Maximum zone-centre phonon frequency without LO shift, bulk modulus, shear modulus and mean nearest-neighbour distance of crystals that contain sulfur

We calculated maximum zone-centre phonon frequency without LO shift, bulk modulus, shear modulus and mean nearest-neighbour distance for 13 crystals that contain sulfur. The method was PBE+D3(BJ), and the program was CP2K 2026.2.

| crystal | structure | max. phonon at Γ, no LO shift (cm⁻¹) | bulk modulus (GPa) | shear modulus (GPa) | mean nearest-neighbour distance (Å) |
|---|---|---|---|---|---|
| AgS | zinc blende | 229 | 67.2 | 2 | 2.439 |
| CdHgTeS | P-4m2 | 246 | 47.8 | 10 | 2.647 |
| Cd4TeSeS2 | Pm | 267 | 50.3 | 13 | 2.589 |
| K2BaS2 | P-3m1 | 203 | 27.8 | 14 | 3.101 |
| Cd2HgSeS2 | P3m1 | 283 | 53.4 | 14 | 2.574 |
| CdHgS2 | P-4m2 | 277 | 57.7 | 15 | 2.550 |
| CdS | wurtzite | 292 | 57.5 | 16 | 2.551 |
| In2SeS | R3m | 263 | 29.9 | 16 | 2.605 |
| LiAlS2 | R3m | 571 | 48.0 | 21 | 2.221 |
| GaInS2 | R3m | 333 | 34.0 | 21 | 2.445 |
| Al2SeS | P-6m2 | 488 | 36.3 | 21 | 2.384 |
| Zn4TeS3 | Cm | 313 | 64.1 | 25 | 2.375 |
| AgAsS2 | R-3m | 269 | 82.5 | 29 | 2.618 |

Sorting by the maximum zone-centre phonon frequency without LO shift roughly sorts the crystals by the mean nearest-neighbour distance in reverse. The tendency does not hold for Cd2HgSeS2 and AgS. Cd2HgSeS2 has a higher maximum zone-centre phonon frequency without LO shift (283 cm⁻¹ vs. 229 cm⁻¹). Its mean nearest-neighbour distance is nonetheless larger (2.574 Å vs. 2.439 Å).